### Mean nearest-neighbour distance and density of states near the Fermi level of crystals that contain tantalum

This table holds calculated mean nearest-neighbour distance and density of states near the Fermi level for 10 crystals that contain tantalum. The method is PBE, and the program is GPAW.

| crystal | structure | mean nearest-neighbour distance (Å) | DOS within 0.2 eV of the Fermi level (states/eV per atom) |
|---|---|---|---|
| TaW3Mo3 | Cm | 2.736 | 0.5 |
| TaAs | P-62m | 2.539 | 0.4 |
| Ta2Co3Ru3 | Pmmm | 2.642 | 1.1 |
| TaNb2CN2 | P3m1 | 2.230 | 0.4 |
| Ta2RuRe | Heusler | 2.761 | 0.7 |
| Mg2ScTaS6 | Fm-3m | 2.610 | 0.4 |
| TaWC2 | R-3m | 2.207 | 0.4 |
| Ba2TiTaO6 | P4/mmm | 2.189 | 0.2 |
| Ta2NbSi2C5 | Imm2 | 2.091 | 0.2 |
| Ta2MoSi6 | Immm | 2.656 | 0.3 |

- The mean nearest-neighbour distance ranges from 2.091 Å for Ta2NbSi2C5 up to 2.761 Å for Ta2RuRe.
- Crystals with a larger mean nearest-neighbour distance mostly have a higher density of states near the Fermi level too.
- Ta2MoSi6 and TaAs go against this. Ta2MoSi6 has the larger mean nearest-neighbour distance, 2.656 Å to 2.539 Å, while its density of states near the Fermi level of 0.3 states/eV per atom is lower than the 0.4 states/eV per atom of TaAs.
- Ta2Co3Ru3 (mean nearest-neighbour distance 2.642 Å) and Ta2MoSi6 (mean nearest-neighbour distance 2.656 Å) are nearly level in mean nearest-neighbour distance. In density of states near the Fermi level they differ clearly, 1.1 states/eV per atom against 0.3 states/eV per atom.

Some of these crystals exist only on paper, and calculations like these do not tell whether all of them can be made.